For 19 films with (11-20) faces that contain copper, the density of states near the Fermi level and work function below were calculated with PBE using VASP 6.6.1. Structures had been relaxed with PBEsol before these calculations.

```
crystal	crystal structure	film	DOS within 0.2 eV of the Fermi level (states/eV per atom)	work function (eV)
CdCuS2(11-20)	P3m1	7.6 Å	0.52	5.681
CdCuSe2(11-20)	R3m	8.0 Å	0.59	5.446
CuIr(11-20)	WC type	5.3 Å	1.00	5.028
Al2NiCuPt(11-20)	P3m1	6.1 Å	0.45	4.611
Al3NiCu(11-20)	P3m1	6.1 Å	0.36	4.569
CoCuSi4(11-20)	R-3m	7.7 Å	0.32	4.569
NiCuRu2(11-20)	R-3m	7.8 Å	1.51	4.493
Co2Cu3Ru(11-20)	–	7 Å, Ru at the surface	0.97	4.478
CoCu(11-20)	–	7 Å, Co at the surface	1.05	4.420
Co2NiCu3(11-20)	–	7 Å, Ni at the surface	1.00	4.418
CoCuSn2(11-20)	P-3m1	8.0 Å	0.78	4.391
AlNiCu(11-20)	P3m1	8.0 Å	0.62	4.346
Al2CuAg(11-20)	P-6m2	8.5 Å	0.35	4.133
AlCu(11-20)	WC type	8.3 Å	0.36	4.105
TiAl3Cu(11-20)	P3m1	8.3 Å	0.77	3.923
Sc2CuGeN4(11-20)	P-6m2	8.5 Å	0.13	3.910
SrGaCu2(11-20)	R-3m	8.4 Å	0.68	3.536
LaCu2(11-20)	P6/mmm	10.7 Å	0.82	3.357
TiCu(11-20)	WC type	7.9 Å	1.18	3.190
```

NiCuRu2(11-20) has the highest density of states near the Fermi level in the table (1.51 states/eV per atom), Sc2CuGeN4(11-20) the lowest density of states near the Fermi level (0.13 states/eV per atom). No clear link between work function and density of states near the Fermi level appears here. Similar work function does not imply similar density of states near the Fermi level: TiAl3Cu(11-20) and Sc2CuGeN4(11-20) have 3.923 eV and 3.910 eV but 0.77 states/eV per atom and 0.13 states/eV per atom.